# Crystals that contain cadmium: band gap and formation energy

Calculated band gap and formation energy are given for 12 crystals that contain cadmium, using r2SCAN as implemented in VASP 6.6.1.

\begin{tabular}{lrr}
\hline
crystal & band gap (eV) & formation energy (eV/atom) \\
\hline
CaCdSn2O6 (R3) & 2.51 & -2.10 \\
MgCd2S3 (Imm2) & 2.24 & -1.08 \\
MgCd3SeS3 (R3m) & 1.91 & -0.98 \\
Mg3Zn2Cd4Se9 (Cm) & 1.69 & -1.01 \\
ZnCd2Te3 (Imm2) & 1.28 & -0.56 \\
Zn3CdO4 (P-4m2) & 0.64 & -1.52 \\
CdHgP4 (F222) & 0.29 & -0.07 \\
Cd4SnSe5 (R-3m) & 0.00 & -0.60 \\
Cd4Pt (Ccce) & 0.00 & -0.09 \\
LaY2Cd3 (P-3m1) & 0.00 & -0.39 \\
Cd2SnTe2Se (P-3m1) & 0.00 & -0.42 \\
Cd2Sn2Bi3Sb (C2) & 0.00 & 0.01 \\
\hline
\end{tabular}

The highest formation energy in the table belongs to Cd2Sn2Bi3Sb (0.01 eV/atom), the lowest to CaCdSn2O6 (−2.10 eV/atom). In general, band gap falls as formation energy rises in this set. Compared with Zn3CdO4, MgCd3SeS3 has a higher formation energy (−0.98 eV/atom versus −1.52 eV/atom) and yet a larger band gap (1.91 eV versus 0.64 eV).